## Calculated values of refractive index and band gap for crystals that contain gallium

Using the unnamed code with r2SCAN, the refractive index and band gap were calculated for 16 crystals that contain gallium, and the table below presents them side by side. It should be kept in mind that the geometries come from a prior relaxation with PBEsol. Mean atomic mass is included for comparison, but it comes from the formula and not from the calculations.

```
crystal            long-wavelength refractive index  band gap (eV)  mean atomic mass (u)
Ga2AsP (R3m)                                  3.208            1.5                  61.3
GaAlAs2 (Pmc2_1)                              3.083            1.5                  61.6
AlGaAsP (R3m)                                 2.990            1.7                  50.7
GaInS3 (R-3)                                  2.914            1.1                  56.1
GaAlP2 (Pmc2_1)                               2.877            1.7                  39.7
AlGa2InS6 (R3)                                2.846            1.7                  47.4
Sc3GaIn2N6 (C2/m)                             2.844            2.2                  43.2
Sc3Ga2InN6 (C2/m)                             2.840            2.1                  39.4
AgGaS2 (I-42d)                                2.538            1.5                  60.4
GaN (wurtzite)                                2.329            2.3                  41.9
ScAl3Ga2N6 (Cm)                               2.253            3.6                  29.1
GaAlN2 (R3m)                                  2.193            3.2                  31.2
GaAlN2 (P3m1)                                 2.183            3.2                  31.2
GaAlN2 (Pmc2_1)                               2.182            3.5                  31.2
Ga2C3N6 (R-3c)                                2.055            2.3                  23.6
GaInC3N6 (R3c)                                2.005            2.5                  27.7
```

On the whole, the mean atomic mass and the refractive index rise together: where the mean atomic mass is higher, the refractive index is mostly higher too, with some exceptions. A counterexample is provided by AgGaS2, whose mean atomic mass of 60.4 u is higher than the 39.7 u of GaAlP2, while its refractive index (2.538) is nevertheless lower than the 2.877 of GaAlP2. A clear group trend appears in GaAlN2 (Pmc2_1) 2.182, GaAlP2 2.877, GaAlAs2 3.083: as one element is exchanged for its heavier neighbour in the same group, the refractive index grows at every step.